Point defects in crystals that contain selenium: change in volume per atom and distance to the site's neighbours

Here are the calculated change in volume per atom and distance to the site's neighbours of 19 point defects in crystals that contain selenium. Method: PBEsol, run in GPAW.

| crystal | crystal structure | defect | change in volume (%) | mean distance to neighbours (Å) |
|---|---|---|---|---|
| In2CdSe4 | Aem2 | 25% Sn | 1.7 | 2.691 |
| Cd5Se4S | R3m | Sb-doped, cell of 30 atoms | 1.7 | 2.816 |
| ZrSiSe | P4/nmm | S-doped, cell of 24 atoms | −0.9 | 2.662 |
| Y2Nb2SeSN4 | P-6m2 | 25% C | 1.7 | 2.127 |
| Sn2TeSe | R-3m | Bi-doped, cell of 28 atoms | 0.3 | 3.068 |
| CdPbSe2 | P6_3mc | Bi-doped, cell of 32 atoms | −0.5 | 2.775 |
| LiGaSeS | Pmn2_1 | Zn-doped, cell of 32 atoms | −0.7 | 2.360 |
| Ti3Te2Se2 | Pm | 25% Br | 0.2 | 2.675 |
| TeSe5 | P1 | 4% Br | 0.6 | 2.818 |
| Cs2SiSe3 | C2/m | 16.7% Al | 0.5 | 2.400 |
| ZnCd3Se4 | P3m1 | Ag-doped, cell of 32 atoms | −0.8 | 2.564 |
| GeSn2Te2Se | P3m1 | P-doped, cell of 24 atoms | −2.8 | 2.797 |
| NbCu3Se4 | P-42m | Ta-doped, −3% biaxial strain in the (001) plane, cell of 32 atoms | 0.1 | 2.635 |
| InCuSe2 | P3m1 | 25% Cd, +1% biaxial strain in the (0001) plane | 0.3 | 2.641 |
| InAgSe2 | I-42d | 12.5% Zn | 0.0 | 2.487 |
| GaCuSe2 | I-42d | 6.25% As, +1.2% biaxial strain in the (001) plane | 0.1 | 2.380 |
| Ge3TeSeS | P3m1 | Al-doped, cell of 24 atoms | −1.4 | 2.598 |
| Cd3TeSe2 | P6_3mc | Ag-doped, cell of 36 atoms | −0.8 | 2.613 |
| Li2Mg3As2Se | P4/mmm | Bi-doped, cell of 32 atoms | 2.8 | 2.804 |

Knowing the distance to the site's neighbours of a crystal here does not tell much about its change in volume per atom. Across the table, the distance to the site's neighbours ranges from 2.127 Å for Y2Nb2SeSN4 with 25% C to 3.068 Å for Bi-doped Sn2TeSe.